All values in the table are calculated results: the density and volume per atom of 11 crystals of four elements, obtained with r2SCAN in the unnamed plane-wave code.

| crystal | density (g/cm³) | volume per atom (Å³) |
|---|---|---|
| TiTaNb2N4 (P3m1) | 9.4 | 10.36 |
| ZrTa2Nb3N6 (Amm2) | 10.4 | 10.84 |
| Zn3AlInO6 (R3m) | 5.7 | 11.43 |
| ThLaW2B8 (Amm2) | 10.0 | 11.47 |
| Co2Ni2SiGe3 (P1) | 7.9 | 12.71 |
| CoWMo2Si8 (Immm) | 7.0 | 13.02 |
| Ba4MgZr5O15 (Cmmm) | 5.8 | 14.60 |
| Si4Ge2SnC (P3m1) | 4.0 | 19.92 |
| Al5GaSb2As4 (Cm) | 4.2 | 24.87 |
| AlGaTeS2 (Cc) | 3.7 | 25.91 |
| GaIn7Sb7N (Cm) | 5.8 | 31.23 |

When we compare the density with the volume per atom, we see that a higher density usually comes with a smaller volume per atom. CoWMo2Si8 and Zn3AlInO6 depart from this pattern. The density is higher for CoWMo2Si8 (7.0 g/cm³) than for Zn3AlInO6 (5.7 g/cm³), yet the volume per atom of CoWMo2Si8, at 13.02 Å³, is larger than the 11.43 Å³ found for Zn3AlInO6. CoWMo2Si8 takes up more volume per atom than Zn3AlInO6 but still has the higher density. The reason is the mean atomic mass: 54.95 u for CoWMo2Si8 compared with 39.45 u for Zn3AlInO6. Since density is this mass over the volume per atom, the heavier atoms win out. Likewise, for GaIn7Sb7N and Si4Ge2SnC the density is higher for GaIn7Sb7N (5.8 g/cm³ against 4.0 g/cm³), but the volume per atom does not go along with it: 31.23 Å³ for GaIn7Sb7N is larger than 19.92 Å³ for Si4Ge2SnC. The higher density of GaIn7Sb7N comes from its heavier atoms. Its mean atomic mass is 108.74 u, while that of Si4Ge2SnC is 48.54 u. This more than makes up for the larger volume per atom of GaIn7Sb7N, because density is mass per atom divided by volume per atom. Of all the crystals in the table, GaIn7Sb7N has the largest volume per atom (31.23 Å³) and TiTaNb2N4 the smallest (10.36 Å³).